### Computed maximum shift of a host atom, defect formation energy and outward shift of the neighbours of selected point defects in crystals that contain tantalum

This entry collects calculated values of the maximum shift of a host atom, defect formation energy and outward shift of the neighbours for 11 point defects in crystals that contain tantalum. All calculations were carried out in UPET at the PET-OMat-S level.

```
crystal	crystal structure	defect	max. shift of a host atom (Å)	defect formation energy (eV)	mean outward shift of neighbours (Å)
TiTaC2	R-3m	Ta-on-Ti antisite, cell of 28 atoms	0.021	0.55	0.0
Ta5Si3	P6_3/mcm	Si-on-Ta antisite (8-fold site), cell of 32 atoms	0.141	2.86	0.0
Ti3TaSi8	Cm	Si vacancy (site 1 of 6), cell of 23 atoms	0.245	0.57	0.0
TaPbS2	P6_3/mmc	S vacancy, cell of 31 atoms	1.670	3.30	-0.1
TaAl3	I4/mmm	Ta-on-Al antisite (site 2 of 2), cell of 36 atoms	0.066	0.77	0.0
TaNbAl6	C2/m	Nb-on-Al antisite (next to 8 Al, 3 Nb and 1 Ta), cell of 24 atoms	0.065	1.37	0.0
TaNbC2	P-6m2	Ta-on-Nb antisite, cell of 36 atoms	0.013	-0.17	0.0
Ta3Al5	P4/mmm	Al vacancy (next to 8 Al and 4 Ta), cell of 31 atoms	0.061	1.15	0.0
TaCrMo2N4	P-6m2	Ta vacancy, cell of 31 atoms	0.121	2.71	0.1
TiTa3C4	Pmmm	Ti-on-Ta antisite (site 1 of 2), cell of 32 atoms	0.016	-0.72	0.0
TaCo4Ir	F-43m	Co vacancy, cell of 23 atoms	0.099	1.19	-0.1
```

Crystals with a larger maximum shift of a host atom tend, on the whole, to have a higher defect formation energy as well. An exception is the Si vacancy in Ti3TaSi8 compared with the Nb-on-Al antisite in TaNbAl6: its maximum shift of a host atom is larger, 0.245 Å against 0.065 Å, yet its defect formation energy, 0.57 eV, is lower than the 1.37 eV of the Nb-on-Al antisite in TaNbAl6. At the upper end of the defect formation energy values stands the S vacancy in TaPbS2, with 3.30 eV. At the lower end stands the Ti-on-Ta antisite in TiTa3C4, with -0.72 eV. A mean defect formation energy of -0.11 eV is found for the 3 entries that contain carbon, compared with 1.74 eV for the rest of the table. The defect energies are for neutral defects, with atoms exchanged with the pure elements.